Computed formation energy and net spin moment per atom outside the frozen 4f shells of crystals that contain selenium

Here are 10 crystals that contain selenium with their formation energy and net spin moment per atom outside the frozen 4f shells, calculated with PBE using VASP. Only the mean atomic mass is not a result of the calculations, since it follows from the formula.

\begin{tabular}{lrrrr}
\hline
crystal & structure & formation energy (eV/atom) & mean atomic mass (u) & net moment per atom, without frozen 4f (μB) \\
\hline
NdLu2CrSe6 & P2\_1/m & -1.79 & 102.00 & 0.300 \\
Ho2MnSe4 & I-42d & -1.70 & 100.10 & 0.000 \\
Dy3GaNiSe7 & P6\_3 & -1.57 & 97.39 & 0.000 \\
ErYFeSe4 & Cmc2\_1 & -1.56 & 89.70 & 0.000 \\
Ho2FeSe4 & spinel & -1.56 & 100.23 & 0.571 \\
Tb3CoGeSe7 & P6\_3 & -1.48 & 96.76 & 0.000 \\
TbCrSe3 & Pnma & -1.45 & 89.57 & 0.600 \\
DyCrSe3 & Pnma & -1.44 & 90.28 & 0.600 \\
CsSmMnSe4 & P2\_12\_12\_1 & -1.39 & 93.44 & 0.429 \\
SmFe6Se8 & R-3 & -0.70 & 74.48 & 0.739 \\
\hline
\end{tabular}

Where the net spin moment per atom outside the frozen 4f shells is larger, the formation energy tends to be higher too. Against this, NdLu2CrSe6 has a larger net spin moment per atom outside the frozen 4f shells than ErYFeSe4 (0.300 μB against 0.000 μB), while its formation energy is lower: -1.79 eV/atom against -1.56 eV/atom. TbCrSe3 and CsSmMnSe4 are another exception: TbCrSe3 has the larger net spin moment per atom outside the frozen 4f shells (0.600 μB against 0.429 μB), yet its formation energy is lower than that of CsSmMnSe4 (-1.45 eV/atom against -1.39 eV/atom).

One caveat: calculations like these can't show that every crystal here can be made, and some exist only on paper.